## Mean nearest-neighbour distance and surface energy of films with (110) faces

For 10 films with (110) faces, mean nearest-neighbour distance and surface energy were calculated with SevenNet-l3i5, using SevenNet. The results are tabulated below.

| crystal | crystal structure | film | mean nearest-neighbour distance (Å) | surface energy (J/m²) |
|---|---|---|---|---|
| MgSc2Al(110) | Heusler | 9.7 Å | 2.9502 | 0.889 |
| ScZn(110) | CsCl type | 11.7 Å | 2.8401 | 0.849 |
| GdS(110) | rock salt | 9.8 Å | 2.7627 | 0.988 |
| ZnTe(110) | zinc blende | 13.1 Å | 2.6404 | 0.221 |
| NbAlRu2(110) | Heusler | 8.7 Å | 2.6092 | 2.251 |
| MnZn2Cu(110) | P4/mmm | 5.8 Å | 2.5824 | 1.197 |
| Al2CuIr(110) | Cmme | 8.6 Å | 2.5086 | 1.263 |
| Fe3Ni(110) | Fm-3m | 7.9 Å | 2.4359 | 1.857 |
| Al4GaCo5(110) | P4/mmm | 6.0 Å | 2.4284 | 1.744 |
| TiVC2(110) | P4/mmm | 10.5 Å | 2.0743 | 1.647 |

A higher surface energy generally goes with a smaller mean nearest-neighbour distance, though not in every case. NbAlRu2(110) and TiVC2(110) break the pattern. Surface energy: 2.251 J/m² for NbAlRu2(110), 1.647 J/m² for TiVC2(110). Mean nearest-neighbour distance: 2.6092 Å for NbAlRu2(110), 2.0743 Å for TiVC2(110), so the mean nearest-neighbour distance of NbAlRu2(110) is larger. Surface energy is highest for NbAlRu2(110), at 2.251 J/m², and lowest for ZnTe(110), at 0.221 J/m². For the 3 crystals that contain zinc, the mean surface energy comes to 0.756 J/m². The other crystals give 1.520 J/m².